**Calculated values of work function, density of states near the Fermi level and surface energy for films with (110) faces**

For 18 films with (110) faces, we calculated the work function, density of states near the Fermi level and surface energy with PBE, using GPAW 26.7.0. The results are given below.

<table>
<tr><th>crystal</th><th>crystal structure</th><th>film</th><th>work function (eV)</th><th>DOS within 0.2 eV of the Fermi level (states/eV per atom)</th><th>surface energy (J/m²)</th></tr>
<tr><td>IrMo(110)</td><td>Pmma</td><td>8.2 Å</td><td>4.44</td><td>1.0</td><td>3.1</td></tr>
<tr><td>NiIr(110)</td><td>P4/mmm</td><td>11.3 Å</td><td>5.26</td><td>1.6</td><td>2.6</td></tr>
<tr><td>CoNi3B2(110)</td><td>Fmm2</td><td>5.4 Å</td><td>4.82</td><td>1.0</td><td>2.4</td></tr>
<tr><td>NiPtRu2(110)</td><td>P4mm</td><td>3.8 Å</td><td>5.14</td><td>1.6</td><td>2.4</td></tr>
<tr><td>AlFeCo2(110)</td><td>P4/mmm</td><td>4.0 Å</td><td>4.73</td><td>1.2</td><td>2.1</td></tr>
<tr><td>TaNi2(110)</td><td>I4/mmm</td><td>11.2 Å</td><td>4.73</td><td>0.6</td><td>2.1</td></tr>
<tr><td>TiMoSi2Ge2(110)</td><td>F222</td><td>8.4 Å</td><td>4.24</td><td>0.6</td><td>1.9</td></tr>
<tr><td>ScRu(110)</td><td>CsCl type</td><td>11.3 Å</td><td>4.04</td><td>0.9</td><td>1.8</td></tr>
<tr><td>HfCo(110)</td><td>CsCl type</td><td>6.7 Å</td><td>4.01</td><td>0.7</td><td>1.8</td></tr>
<tr><td>Ti2AlGa(110)</td><td>Pmmm</td><td>9.3 Å</td><td>4.28</td><td>1.1</td><td>1.6</td></tr>
<tr><td>Al2CuRu(110)</td><td>Cmme</td><td>6.5 Å</td><td>4.66</td><td>0.5</td><td>1.6</td></tr>
<tr><td>AlAgRhRu(110)</td><td>F-43m</td><td>4.4 Å</td><td>4.67</td><td>1.8</td><td>1.5</td></tr>
<tr><td>AlNiCu(110)</td><td>half-Heusler</td><td>5.9 Å</td><td>4.44</td><td>0.4</td><td>1.2</td></tr>
<tr><td>LuH2(110)</td><td>fluorite</td><td>3.5 Å</td><td>2.44</td><td>0.3</td><td>1.1</td></tr>
<tr><td>ScTaGe4(110)</td><td>F222</td><td>4.5 Å</td><td>4.10</td><td>0.5</td><td>1.0</td></tr>
<tr><td>YAu(110)</td><td>CsCl type</td><td>10.2 Å</td><td>3.33</td><td>0.8</td><td>0.9</td></tr>
<tr><td>MgAlAg2(110)</td><td>Heusler</td><td>4.6 Å</td><td>4.08</td><td>0.3</td><td>0.7</td></tr>
<tr><td>KNaAu2(110)</td><td>P4/mmm</td><td>8.0 Å</td><td>3.21</td><td>0.1</td><td>0.2</td></tr>
</table>

Where the surface energy is higher, the work function is usually larger too. The trend does not hold for TiMoSi2Ge2(110) and AlAgRhRu(110). Although the surface energy of TiMoSi2Ge2(110) is higher (1.9 J/m² compared with 1.5 J/m²), its work function is smaller, at 4.24 eV against 4.67 eV. Averaged over the 5 crystals that contain nickel, the work function is 4.88 eV, against 4.02 eV for the other crystals.